## Mean nearest-neighbour distance and formation energy of crystals of two elements

The table below holds 10 crystals of two elements. Its columns give the mean nearest-neighbour distance and formation energy. The values come from calculations with BEEF-vdW in VASP.

| crystal | structure | mean nearest-neighbour distance (Å) | formation energy (eV/atom) |
|---|---|---|---|
| YAu2 | I4/mmm | 3.0265 | −0.8444 |
| NbAl | P4/mmm | 2.8354 | −0.2983 |
| Ti3Pd5 | P4/mmm | 2.6932 | −0.5630 |
| AlPt3 | I4/mcm | 2.6145 | −0.6752 |
| Al2Cu | antifluorite | 2.5108 | −0.1365 |
| MgS | P4_2/mnm | 2.4468 | −1.5137 |
| Hf2N | CdI2 type | 2.2658 | −1.1931 |
| BeS | P4_2/mnm | 2.0931 | −1.0640 |
| TiO2 | rutile | 1.9662 | −3.0625 |
| Ta2O5 | C2/c | 1.9019 | −2.8709 |

Crystals with a larger mean nearest-neighbour distance mostly have a higher formation energy as well. This is a tendency, not a strict rule. One exception is YAu2 against Al2Cu. YAu2 has the larger mean nearest-neighbour distance (3.0265 Å against 2.5108 Å). Yet its formation energy is lower: −0.8444 eV/atom against −0.1365 eV/atom.

Likewise, compare MgS with BeS. The mean nearest-neighbour distance of MgS is 2.4468 Å, and that of BeS is 2.0931 Å. The larger mean nearest-neighbour distance belongs to MgS. The formation energy of MgS is nevertheless lower, with −1.5137 eV/atom against −1.0640 eV/atom. The largest mean nearest-neighbour distance in the table is that of YAu2. The smallest is that of Ta2O5.